Listed below are 7 crystals that contain gold with their mean nearest-neighbour distance and density, as calculated with rVV10 in the unnamed code.

| crystal | mean nearest-neighbour distance (Å) | density (g/cm³) |
|---|---|---|
| CdAu (CsCl type) | 2.95 | 12.947 |
| CuAgAuSn (Pmmm) | 2.94 | 10.989 |
| MnAu (CsCl type) | 2.80 | 12.415 |
| AuF2 (Pbca) | 2.13 | 8.239 |
| CoAuH4O4 (P-1) | 1.19 | 5.385 |
| InAuS (Pma2) | 2.44 | 6.895 |
| In3Co2Au3 (P3m1) | 2.65 | 10.182 |

- The highest density was calculated for CdAu, at 12.947 g/cm³, and the lowest density for CoAuH4O4, at 5.385 g/cm³.
- Crystals with a larger mean nearest-neighbour distance tended to have a higher density as well.
- The tendency did not hold for CuAgAuSn and MnAu. With a larger mean nearest-neighbour distance (2.94 Å against 2.80 Å), CuAgAuSn nevertheless had the lower density of the two (10.989 g/cm³ against 12.415 g/cm³).